The table below gathers 14 point defects in crystals that contain nickel and gives their maximum atomic spin moment and density of states near the Fermi level, all calculated with PBEsol in VASP.

| crystal | crystal structure | defect | max. spin moment of an atom (μB) | DOS within 0.4 eV of the Fermi level (states/eV per atom) |
|---|---|---|---|---|
| Ni7Pt | C2/m | 3.57% Pd | 0.71 | 1.51 |
| Ni | fcc | 3.7% Mn | 3.00 | 1.44 |
| Fe2CoNi | Pmmm | 12.5% Ru | 2.40 | 1.20 |
| FeNi6Pt | P4/mmm | 4.17% Au | 2.81 | 1.19 |
| FeCoNi | P3m1 | 11.1% Zn | 2.37 | 1.17 |
| Co2Ni3Pd | P3m1 | 8.33% Zn, −3% biaxial strain in the (0001) plane | 1.71 | 1.16 |
| ScNi5 | P6/mmm | 3.33% Mn | 3.02 | 1.14 |
| MnFeCo3Ni3 | R-3m | Fe-on-Mn antisite, cell of 32 atoms | 2.81 | 1.11 |
| Ti3Ni13 | P-6m2 | 11.1% V | 0.48 | 1.09 |
| FeNi2Pd | P4/mmm | Ni-on-Pd antisite, cell of 32 atoms | 3.01 | 0.92 |
| Mn6Ni16Ge7 | Fm-3m | Ga-doped, cell of 29 atoms | 3.55 | 0.64 |
| FeNiB2 | Amm2 | 16.7% Co | 0.93 | 0.48 |
| MnNiSb | half-Heusler | Mn vacancy, cell of 23 atoms | 3.46 | 0.38 |
| Al2NiO4 | spinel | Bi-doped, cell of 28 atoms | 1.46 | 0.30 |

The maximum atomic spin moment and the density of states near the Fermi level show no clear connection in this table. The density of states near the Fermi level spans a range from 0.30 states/eV per atom for Bi-doped Al2NiO4 up to 1.51 states/eV per atom for Ni7Pt with 3.57% Pd.